For this entry we calculated the Debye temperature, elastic constant C12 and longitudinal speed of sound of 8 crystals that contain aluminium, using PBEsol as implemented in Quantum ESPRESSO. We list the mean atomic mass for reference only, since it comes from the formula and not from the calculations.

```json
[
  {"crystal": "AlInCdSe4", "structure": "I-4", "elastic Debye temperature (K)": 211, "C12 (GPa)": 27, "mean atomic mass (u)": 81.44, "longitudinal speed of sound (km/s)": 3.37},
  {"crystal": "AlIn4As5", "structure": "I-4m2", "elastic Debye temperature (K)": 256, "C12 (GPa)": 28, "mean atomic mass (u)": 86.09, "longitudinal speed of sound (km/s)": 4.27},
  {"crystal": "La3AlC", "structure": "Pm-3m", "elastic Debye temperature (K)": 275, "C12 (GPa)": 35, "mean atomic mass (u)": 91.14, "longitudinal speed of sound (km/s)": 4.37},
  {"crystal": "Al3CuP2Se2", "structure": "P-4m2", "elastic Debye temperature (K)": 380, "C12 (GPa)": 40, "mean atomic mass (u)": 45.55, "longitudinal speed of sound (km/s)": 5.94},
  {"crystal": "ScAlAs2", "structure": "P3m1", "elastic Debye temperature (K)": 214, "C12 (GPa)": 47, "mean atomic mass (u)": 55.45, "longitudinal speed of sound (km/s)": 4.69},
  {"crystal": "AlGa2PN2", "structure": "I-4m2", "elastic Debye temperature (K)": 569, "C12 (GPa)": 57, "mean atomic mass (u)": 37.57, "longitudinal speed of sound (km/s)": 7.30},
  {"crystal": "Al3Ni4Sn", "structure": "Im-3m", "elastic Debye temperature (K)": 436, "C12 (GPa)": 145, "mean atomic mass (u)": 54.30, "longitudinal speed of sound (km/s)": 5.98},
  {"crystal": "AlOs", "structure": "CsCl type", "elastic Debye temperature (K)": 432, "C12 (GPa)": 192, "mean atomic mass (u)": 108.61, "longitudinal speed of sound (km/s)": 5.61}
]
```

On the whole, the elastic constant C12 goes up as the longitudinal speed of sound goes up. Expect some exceptions. For AlGa2PN2 and AlOs the rule breaks down. The longitudinal speed of sound is 7.30 km/s for AlGa2PN2 and 5.61 km/s for AlOs, while the elastic constant C12 is 57 GPa for AlGa2PN2 and 192 GPa for AlOs, so the elastic constant C12 of AlGa2PN2 is lower. The highest elastic constant C12 belongs to AlOs, with 192 GPa, and the lowest elastic constant C12 to AlInCdSe4, with 27 GPa.